### Crystals of three elements: calculated net spin moment per atom and volume per atom

Calculated values of the net spin moment per atom and volume per atom are reported for 7 crystals of three elements. SIESTA 5.4.2 was used throughout, with PBEsol+U as the method.

<table>
<tr><th>crystal</th><th>net moment per atom (μB)</th><th>volume per atom (Å³)</th></tr>
<tr><td>Li2MnO2 (P-3m1)</td><td>1.00</td><td>9.347</td></tr>
<tr><td>TiMnO3 (R3c)</td><td>1.00</td><td>10.788</td></tr>
<tr><td>CoSO4 (Cmcm)</td><td>0.50</td><td>11.006</td></tr>
<tr><td>AlNiF5 (Immm)</td><td>0.00</td><td>11.473</td></tr>
<tr><td>CrNiO4 (Pnma)</td><td>0.33</td><td>11.553</td></tr>
<tr><td>BiFeO3 (R3c)</td><td>0.00</td><td>12.326</td></tr>
<tr><td>KNiF3 (cubic perovskite)</td><td>0.40</td><td>12.832</td></tr>
</table>

A tendency for the net spin moment per atom to be smaller in crystals whose volume per atom is larger can be seen in the table. This tendency does not hold for KNiF3 and AlNiF5. Although KNiF3 has the larger volume per atom of the two (12.832 Å³ against 11.473 Å³), its net spin moment per atom, 0.40 μB, is larger than that of AlNiF5, 0.00 μB. The smallest volume per atom is obtained for Li2MnO2, with 9.347 Å³, and the largest for KNiF3, with 12.832 Å³. The 3 crystals that contain nickel have a mean volume per atom of 11.953 Å³, compared with 10.867 Å³ for the others.